The table below lists the gap between filled and empty levels and maximum atomic spin moment of 9 point defects in crystals that contain oxygen, calculated with mBJ in VASP. Structure relaxation had been done in advance, with r2SCAN.

| crystal | crystal structure | defect | gap between filled and empty levels (eV) | max. spin moment of an atom (μB) |
|---|---|---|---|---|
| Lu4S5O | C2 | 20% As | 1.12 | 0.4 |
| CaCu2O2 | I4_1/amd | 12.5% Co | 1.70 | 1.9 |
| ZnCr2O4 | I4_1/amd | O interstitial, cell of 29 atoms | 3.34 | 2.7 |
| SiO2 | rutile | 12.5% Na | 0.00 | 0.5 |
| In2Ge2O7 | C2/m | N-doped, cell of 33 atoms | 3.96 | 0.6 |
| BPO4 | I-4 | Sn-doped, cell of 30 atoms | 0.04 | 0.2 |
| Mg4ZnO5 | R-3m | Zn vacancy, cell of 39 atoms | 0.00 | 0.3 |
| LaYH6O6 | P-6 | H vacancy (site 2 of 2), cell of 27 atoms | 3.90 | 0.8 |
| LiIO3 | P6_3 | I vacancy, cell of 29 atoms | 0.00 | 0.1 |

In most cases, the crystals with the larger gap between filled and empty levels also showed the larger maximum atomic spin moment. An exception to this was found in N-doped In2Ge2O7 compared with CaCu2O2 with 12.5% Co: 3.96 eV against 1.70 eV for the gap between filled and empty levels, which is larger for N-doped In2Ge2O7, but 0.6 μB against 1.9 μB for the maximum atomic spin moment, which is smaller for N-doped In2Ge2O7.